We calculated the densities of states near the Fermi level of 9 crystals that contain silicon with PW91. The calculations were run in FLEUR. The results are in the table. The structures used here come from an earlier relaxation with r2SCAN. We did not calculate the mean atomic mass. It comes directly from the formula of each crystal.

```
crystal     structure  DOS within 0.2 eV of the Fermi level (states/eV per atom)  mean atomic mass (u)
SrSi2          P6/mmm                                                      0.575                  47.9
SnGeSiC          Pmm2                                                      0.294                  57.9
ZrTaMoSi6          P2                                                      0.306                  59.6
SiGeSn2          Pmm2                                                      0.065                  84.5
MoSi3C4          P3m1                                                      0.172                  28.5
ZrTaNbSi6          P2                                                      0.226                  59.3
Ti2V2Si3Ge         Pm                                                      0.704                  44.3
Ta2WSi6          C222                                                      0.273                  79.4
Ta3Si5         P4/mmm                                                      0.782                  85.4
```

For these crystals, the mean atomic mass does not follow the density of states near the Fermi level in any clear way. The density of states near the Fermi level is highest for Ta3Si5, at 0.782 states/eV per atom. It is lowest for SiGeSn2, at 0.065 states/eV per atom.